This entry collects the transverse speed of sound and formation energy of 8 crystals that contain hafnium. All values come from PBEsol calculations run in VASP 6.6.1.

```
crystal    structure  transverse speed of sound (km/s)  formation energy (eV/atom)
Ca2HfGeO6      Fm-3m                              3.79                     -2.8948
HfGeO4        I4_1/a                              3.41                     -2.7490
RbHf2GaO6     P4/mmm                              3.42                     -2.7265
HfSi2SnO8       Immm                              4.45                     -2.6092
HfWO4           Cmmm                              2.84                     -2.6044
Sc3HfN4        Pm-3m                              5.18                     -2.1396
YHf2B6          R-3m                              4.98                     -0.9199
HfV2B6          R-3m                              5.55                     -0.8167
```

The transverse speed of sound and the formation energy move largely in step, and a higher formation energy is found mostly among the crystals whose transverse speed of sound is higher. Not every pair follows it, however. For Ca2HfGeO6 the transverse speed of sound is 3.79 km/s and for HfWO4 it is 2.84 km/s, so Ca2HfGeO6 has the higher transverse speed of sound, but its formation energy of -2.8948 eV/atom is lower than the -2.6044 eV/atom found for HfWO4. Averaged over the 5 crystals that contain oxygen, the formation energy is -2.7168 eV/atom, against -1.2921 eV/atom for the rest. No crystal here exceeds HfV2B6 in formation energy, and none falls below Ca2HfGeO6, whose value of -2.8948 eV/atom compares with -0.8167 eV/atom for HfV2B6.